## Formation energy and lattice parameter a of crystals with the Heusler structure

For 11 crystals with the Heusler structure, formation energy and lattice parameter a were calculated with PBEsol in VASP and are tabulated below.

```
crystal  formation energy (eV/atom)  a (Å)
AgAuPd2                     -0.0360   6.31
LiTl2Bi                     -0.1460   7.59
CuPt2Pb                      0.0544   6.39
LiSnPb2                     -0.0877   7.48
NbAlFe2                     -0.4421   5.85
Ni2MoSn                      0.0612   6.05
TaAgRu2                      0.1379   6.23
BeGaCo2                     -0.3327   5.44
CuHg2Bi                      0.3333   7.06
HfAu2Sn                     -0.3249   6.76
Ac2ZnPb                     -0.3551   7.97
```

Here the lattice parameter a does not follow the formation energy in any evident way. The formation energy is highest for CuHg2Bi, at 0.3333 eV/atom, and lowest for NbAlFe2, at -0.4421 eV/atom.